## Mean nearest-neighbour distance and surface energy of films that contain aluminium from calculation

For 14 films that contain aluminium, we calculated the mean nearest-neighbour distance and surface energy with SevenNet-l3i5, using SevenNet 0.13.0. The results are given below.

```
crystal,crystal structure,film,mean nearest-neighbour distance (Å),surface energy (J/m²)
AlGaSbAs(11-20),P3m1,8.4 Å,2.51,0.443
GaAlAs2(100),Pmn2_1,4.0 Å,2.43,0.514
Al3In2As3P2(11-20),R3m,8.2 Å,2.45,0.582
Al3AsP2(11-20),P3m1,3.9 Å,2.34,0.682
Al2AsP(11-20),R3m,9.9 Å,2.38,0.758
Al6SeC3S2(10-10),P31m,15.5 Å,2.03,0.872
AlGaO3(0001),R-3,8.8 Å,1.87,0.877
AlP(110),zinc blende,5.8 Å,2.35,0.949
InAlN2(11-20),P3m1,6.7 Å,1.92,1.231
AlNi(110),CsCl type,6.0 Å,2.47,1.516
TiAl2CoNi2(010),Amm2,4.1 Å,2.44,1.583
MnAl2Ni(110),P4/mmm,5.9 Å,2.50,1.626
TiNbAl2Ru4(11-20),R-3m,6.4 Å,2.57,2.200
AlN(110),rock salt,15.7 Å,1.98,3.005
```

The largest mean nearest-neighbour distance in the set belongs to TiNbAl2Ru4(11-20), at 2.57 Å, while AlGaO3(0001) has the smallest mean nearest-neighbour distance, at 1.87 Å. No systematic trend connects the mean nearest-neighbour distance with the surface energy in the table. The mean nearest-neighbour distance of GaAlAs2(100) (2.43 Å) is close to that of TiAl2CoNi2(010) (2.44 Å), whereas their surface energy differs clearly, 0.514 J/m² compared with 1.583 J/m².